Below are the band gaps of 14 crystals that contain scandium. We calculated them with SCAN, using VASP. The geometries come from an earlier relaxation with PBE. Bear in mind that the mean atomic mass is not a computed value. The formula fixes it.

```json
[
  {"crystal": "Y4MgScOs2 (R-3m)", "band gap (eV)": 0.00, "mean atomic mass (u)": 101},
  {"crystal": "ScMn6Ge2Sn4 (P6/mmm)", "band gap (eV)": 0.00, "mean atomic mass (u)": 77},
  {"crystal": "ScTaAl2Si2 (C2)", "band gap (eV)": 0.00, "mean atomic mass (u)": 56},
  {"crystal": "ScIn3N4 (Pm-3m)", "band gap (eV)": 0.30, "mean atomic mass (u)": 56},
  {"crystal": "LaSc2BiO6 (R32)", "band gap (eV)": 2.05, "mean atomic mass (u)": 53},
  {"crystal": "Li2ScBiS4 (C2/m)", "band gap (eV)": 1.92, "mean atomic mass (u)": 50},
  {"crystal": "ScTaO4 (Cmc2_1)", "band gap (eV)": 3.82, "mean atomic mass (u)": 48},
  {"crystal": "ScCo3C (Pm-3m)", "band gap (eV)": 0.00, "mean atomic mass (u)": 47},
  {"crystal": "ScGaIn2O6 (R-3)", "band gap (eV)": 2.57, "mean atomic mass (u)": 44},
  {"crystal": "YSc2N3 (P-3m1)", "band gap (eV)": 0.37, "mean atomic mass (u)": 37},
  {"crystal": "ScAl2InN4 (P-42m)", "band gap (eV)": 2.63, "mean atomic mass (u)": 34},
  {"crystal": "LaScAl2O6 (R32)", "band gap (eV)": 4.21, "mean atomic mass (u)": 33},
  {"crystal": "Sc4GaN5 (R-3m)", "band gap (eV)": 0.77, "mean atomic mass (u)": 32},
  {"crystal": "Sc2O3 (P-3m1)", "band gap (eV)": 3.89, "mean atomic mass (u)": 28}
]
```

Take the averages. The 5 crystals that contain oxygen come to 3.31 eV in band gap, and the rest to 0.67 eV. Here mean atomic mass and band gap mostly move in opposite directions. A higher mean atomic mass usually comes with a smaller band gap. ScTaO4 and Sc4GaN5 break the pattern. With 48 u against 32 u, ScTaO4 has the higher mean atomic mass. Its band gap of 3.82 eV is larger than the 0.77 eV of Sc4GaN5. LaSc2BiO6 and ScCo3C also break the pattern. LaSc2BiO6 has the higher mean atomic mass, at 53 u against 47 u. Yet its band gap is larger: 2.05 eV against 0.00 eV.